Calculated band gap and mean nearest-neighbour distance across films that contain tellurium

The values of band gap and mean nearest-neighbour distance in the table come from PBE+D4 calculations in CP2K 2026.2 on 7 films that contain tellurium.

\begin{tabular}{lrrrr}
\hline
crystal & crystal structure & film & band gap (eV) & mean nearest-neighbour distance (Å) \\
\hline
Zn3TeO2(10-10) & – & 8 Å, Te at the surface & 0.000 & 2.0807 \\
Bi2TeO2(101) & I4/mmm & 7.7 Å & 0.940 & 2.3954 \\
Li2In2TeS3(11-20) & – & 8 Å, Te at the surface & 1.756 & 2.4888 \\
TeS(010) & – & 9 Å, S at the surface & 0.000 & 2.5336 \\
ZnCdTe2(11-20) & P3m1 & 4.5 Å & 2.626 & 2.6498 \\
Cd3TeSe2(110) & – & 13 Å, Te at the surface & 0.925 & 2.6563 \\
TeSe(001) & P4/mmm & 9.4 Å & 0.000 & 2.8140 \\
\hline
\end{tabular}

Across the table, the band gap gives no clear guide to the mean nearest-neighbour distance.